This table gives work function and mean nearest-neighbour distance for 13 sheets that contain selenium, all values calculated with LDA in SIESTA.

| crystal | form | work function (eV) | mean nearest-neighbour distance (Å) |
|---|---|---|---|
| ReSeS | single layer | 4.5 | 2.44 |
| WTeSe | single layer | 4.8 | 2.60 |
| MoTeSe | single layer | 4.8 | 2.59 |
| HfTeSe | single layer | 5.0 | 2.71 |
| GeTeSe | single layer | 5.2 | 2.69 |
| GeSe2 | single layer | 5.7 | 2.57 |
| TaMoSe4 | 2 layers | 5.8 | 2.55 |
| ZrTiSnSe6 | single layer | 5.8 | 2.59 |
| TiSeS | 2 layers | 5.8 | 2.44 |
| NbSe2 | single layer | 5.9 | 2.59 |
| ZrHfSnSe6 | single layer | 5.9 | 2.66 |
| NbSeS | single layer | 5.9 | 2.50 |
| ZrSnSe4 | single layer | 6.1 | 2.69 |

The largest work function, 6.1 eV, belongs to ZrSnSe4, the smallest, 4.5 eV, to ReSeS. The table shows no clear relation between work function and mean nearest-neighbour distance. The 4 crystals that contain tellurium have a mean work function of 5.0 eV, the others one of 5.7 eV.